### Calculated net spin moments per atom for crystals of space group P6/mmm

The rows hold 9 crystals of space group P6/mmm. Their net spin moments per atom are calculated values, obtained with SCAN in VASP. The structures were relaxed beforehand with PBEsol. The mean atomic mass was not computed. It is read off the chemical formula.

```
crystal	net moment per atom (μB)	mean atomic mass (u)
GdCo5	2.483	75.3
YCo5	1.296	63.9
LaCo5	1.248	72.3
HfFe6Ge6	1.031	73.0
ErGa2	0.973	102.2
NdIr3B2	0.551	123.8
AgRu3Si2	0.478	77.9
LiRu3Si2	0.379	61.1
LaNi5	0.287	72.1
```

The net spin moment per atom of GdCo5 is the largest here, at 2.483 μB. That of LaNi5 is the smallest, at 0.287 μB. The net spin moment per atom does not follow the mean atomic mass in any clear way. LaCo5 and LaNi5 match in mean atomic mass (72.3 u, 72.1 u) but not in net spin moment per atom (1.248 μB, 0.287 μB).